Calculated transverse speed of sound and shear modulus for crystals that contain tin

Using LAMMPS with rigid-ion Morse, we calculated the transverse speed of sound and shear modulus for 11 crystals that contain tin. The table shows what came out.

\begin{tabular}{lrrr}
\hline
crystal & structure & transverse speed of sound (km/s) & shear modulus (GPa) \\
\hline
SiGe2SnO8 & C2/m & 4.870 & 143.35 \\
GeSn3O8 & R-3 & 4.179 & 127.75 \\
Ca2TiSnO6 & Fm-3m & 4.519 & 95.76 \\
SrCaSn2O6 & P4/mmm & 3.994 & 92.49 \\
BaSrTiSnO6 & P4/nmm & 3.801 & 89.51 \\
Mg2Ti3SnO10 & Cm & 4.261 & 74.16 \\
Zr2TiSnO8 & C222 & 3.813 & 72.01 \\
Mg2SnO4 & Imma & 3.655 & 63.04 \\
CaZnSn2O6 & R3 & 3.220 & 61.61 \\
Mg4TiSnO8 & F-43m & 3.848 & 61.29 \\
Mg4SiGe2SnO12 & P1 & 3.539 & 53.86 \\
\hline
\end{tabular}

The shear modulus spans from 53.86 GPa for Mg4SiGe2SnO12 to 143.35 GPa for SiGe2SnO8. As a rule of thumb for this table, the shear modulus is higher in crystals whose transverse speed of sound is higher. Not every pair fits. Mg2Ti3SnO10 has a transverse speed of sound of 4.261 km/s and SrCaSn2O6 one of 3.994 km/s, so the transverse speed of sound of Mg2Ti3SnO10 is higher, but the shear modulus of Mg2Ti3SnO10 is lower: 74.16 GPa, compared with 92.49 GPa for SrCaSn2O6. Averaged over the 4 crystals that contain magnesium, the shear modulus is 63.09 GPa. For the rest it is 97.50 GPa.